## Work function, density of states near the Fermi level and surface energy for a set of films that contain carbon

The table below lists the work function, density of states near the Fermi level and surface energy of 7 films that contain carbon, calculated with PBEsol in GPAW.

| crystal | crystal structure | film | work function (eV) | DOS within 0.2 eV of the Fermi level (states/eV per atom) | surface energy (J/m²) |
|---|---|---|---|---|---|
| MgBC(11-20) | P-6m2 | 7.1 Å | 3.40 | 0.203 | 1.753 |
| Hf2TaC3(010) | Immm | 9.1 Å | 3.68 | 0.210 | 1.882 |
| Hf3C2N(001) | I4/mmm | 13.7 Å | 3.27 | 0.164 | 2.027 |
| Zr2SnC(11-20) | P6_3/mmc | 6.7 Å | 3.32 | 0.688 | 2.161 |
| Co2C(100) | Pnnm | 6.4 Å | 4.84 | 1.381 | 2.823 |
| TaC(11-20) | WC type | 10.6 Å | 4.12 | 0.613 | 2.880 |
| NbVC2(11-20) | P-6m2 | 4.5 Å | 4.01 | 0.718 | 3.326 |

Crystals with a higher density of states near the Fermi level tend to have a larger work function as well. Zr2SnC(11-20) and Hf2TaC3(010) run against this tendency. Zr2SnC(11-20) has the higher density of states near the Fermi level of the two (0.688 states/eV per atom against 0.210 states/eV per atom), yet its work function is smaller (3.32 eV against 3.68 eV). The highest density of states near the Fermi level in the table belongs to Co2C(100), at 1.381 states/eV per atom. The lowest belongs to Hf3C2N(001), at 0.164 states/eV per atom.